Listed below are the lattice parameter a, density and density of states near the Fermi level of 10 crystals of space group P3m1 that contain carbon. The numbers come from calculations with optB88-vdW as the method and VASP as the code. No calculation enters the mean atomic mass, which follows from the composition given by each formula.

| crystal | a (Å) | density (g/cm³) | mean atomic mass (u) | DOS within 0.2 eV of the Fermi level (states/eV per atom) |
|---|---|---|---|---|
| Si4GeC3 | 3.0573 | 3.36 | 27.63 | 0.211 |
| SnC5 | 2.6859 | 5.59 | 29.79 | 0.189 |
| NbSiC2 | 3.2171 | 4.83 | 36.25 | 0.635 |
| TiCrC | 2.9196 | 5.52 | 37.29 | 0.895 |
| PbC5 | 2.7242 | 7.53 | 44.54 | 0.167 |
| WSi2C3 | 3.1086 | 6.72 | 46.01 | 0.276 |
| TiMoC | 3.0144 | 6.84 | 51.94 | 0.629 |
| TiWC | 3.0085 | 10.71 | 81.24 | 0.351 |
| GePb4C3 | 3.9362 | 8.57 | 117.18 | 0.305 |
| GePb4C | 3.6319 | 9.03 | 152.24 | 0.436 |

The density and the mean atomic mass move mostly in the same direction: a higher density usually goes with a higher mean atomic mass. The density of SnC5 is higher than that of NbSiC2, 5.59 g/cm³ compared with 4.83 g/cm³, and still its mean atomic mass is lower: 29.79 u for SnC5, 36.25 u for NbSiC2. The lower density of NbSiC2 comes from the space its atoms occupy. Its volume per atom is 12.46 Å³, while that of SnC5 is 8.85 Å³, and this more than makes up for the heavier atoms of NbSiC2. The highest density in this set belongs to TiWC (10.71 g/cm³) and the lowest to Si4GeC3 (3.36 g/cm³).